Collected below are the mean nearest-neighbour distance and surface energy of 11 films that contain arsenic, obtained from CHGNet 0.3.0 calculations carried out with the chgnet package.

| crystal | crystal structure | film | mean nearest-neighbour distance (Å) | surface energy (J/m²) |
|---|---|---|---|---|
| In2SbAs(11-20) | P3m1 | 8.9 Å | 2.68 | 0.125 |
| In3AsP2(100) | Imm2 | 8.4 Å | 2.53 | 0.169 |
| NaSn2As2(11-20) | R-3m | 8.1 Å | 2.73 | 0.210 |
| AlGa2SbAs2(010) | Imm2 | 12.5 Å | 2.49 | 0.267 |
| CaCd2As2(11-20) | P-3m1 | 4.5 Å | 2.73 | 0.282 |
| AlGa2As3(11-20) | P3m1 | 6.0 Å | 2.45 | 0.337 |
| Al6Sb3As2P(010) | Cm | 12.5 Å | 2.46 | 0.342 |
| CeAsS(100) | P4/nmm | 3.9 Å | 2.68 | 0.407 |
| AlAs(110) | zinc blende | 6.0 Å | 2.44 | 0.453 |
| SrCo2As2(101) | I4/mmm | 11.3 Å | 2.47 | 0.701 |
| CaCo2As2(101) | I4/mmm | 3.7 Å | 2.44 | 0.922 |

Consider Al6Sb3As2P(010) and SrCo2As2(101). Their mean nearest-neighbour distance is practically the same, 2.46 Å against 2.47 Å, but their surface energy is not, at 0.342 J/m² against 0.701 J/m². A larger mean nearest-neighbour distance generally goes along with a lower surface energy in this table. A comparison of CaCd2As2(11-20) with In3AsP2(100) runs the other way. With 2.73 Å against 2.53 Å, the mean nearest-neighbour distance of CaCd2As2(11-20) is larger, while its surface energy, 0.282 J/m² against 0.169 J/m², is higher.